Calculations with PBE, performed in VASP 6.6.1, provide the band gaps of the 8 crystals of space group P-1 tabulated below. Unlike the other columns, the mean atomic mass is derived from the formula alone and not from the calculations.

| crystal | band gap (eV) | mean atomic mass (u) |
|---|---|---|
| CaGe2O5 | 2.4 | 33.17 |
| Li2BiSbF12 | 2.9 | 35.79 |
| In2AsO5 | 1.6 | 48.07 |
| Ta4AgBiO12 | 2.6 | 68.48 |
| Sc2Nb2AgAu | 0.0 | 96.76 |
| Nb2RuWO8 | 0.0 | 49.89 |
| Li2BiAsCl12 | 0.5 | 45.20 |
| Li9Al4 | 0.0 | 13.11 |

The mean atomic mass and the band gap do not appear to be related in any systematic way for these crystals.